### Density, formation energy and volume per atom in a set of crystals of space group Cm

The table below lists the density, formation energy and volume per atom of 10 crystals of space group Cm, as calculated with MACE-MPA-0 in MACE.

| crystal | density (g/cm³) | formation energy (eV/atom) | volume per atom (Å³) |
|---|---|---|---|
| Zn3CdHg2O6 | 8.228 | -1.026 | 13.550 |
| Y3Ga2InN6 | 6.396 | -0.761 | 13.089 |
| HgCdTe2 | 6.389 | -0.340 | 36.920 |
| SiGe2PbTe5 | 6.010 | -0.044 | 31.267 |
| Ga3Sb3As4P2 | 5.225 | -0.073 | 24.790 |
| Ga7InAs7P | 4.988 | -0.333 | 24.102 |
| AlGa2BN4 | 4.899 | -0.699 | 9.883 |
| ZrHf2SiS8 | 4.282 | -1.119 | 23.678 |
| Sc3AlGa2N6 | 4.173 | -1.220 | 12.778 |
| GeB12C2 | 3.141 | -0.014 | 7.978 |

For this set, the formation energy and the volume per atom appear to be unrelated. The highest formation energy is found for GeB12C2 and the lowest for Sc3AlGa2N6.

It should be kept in mind that such calculations do not establish whether every one of these crystals can be made. Some are known only on paper.